Calculated band gap and mean nearest-neighbour distance for films with (100) faces that contain arsenic

For 6 films with (100) faces that contain arsenic, the band gap and mean nearest-neighbour distance were calculated with PBEsol in VASP. The results are listed in the table below.

```
crystal           crystal structure    film  band gap (eV)  mean nearest-neighbour distance (Å)
AlGa2SbAs2(100)                Imm2   6.2 Å           0.00                                2.495
In5As4P(100)                  I-4m2   6.4 Å           0.36                                2.605
Cu2As(100)                   P4/nmm   3.8 Å           0.00                                2.427
CeNi2As2(100)                I4/mmm   8.0 Å           0.00                                2.422
Ga2In3SbAs4(100)               Imm2   8.5 Å           0.72                                2.542
PdPtAs4(100)                    P-1  16.7 Å           0.00                                2.424
```

In5As4P(100) has the largest mean nearest-neighbour distance in the table (2.605 Å). The smallest mean nearest-neighbour distance is found for CeNi2As2(100) (2.422 Å). As a rule, a larger band gap goes with a larger mean nearest-neighbour distance, though not in every case. Ga2In3SbAs4(100) and In5As4P(100) run against this tendency. Although the band gap of Ga2In3SbAs4(100) is larger, 0.72 eV as against 0.36 eV, its mean nearest-neighbour distance (2.542 Å) is smaller than that of In5As4P(100) (2.605 Å).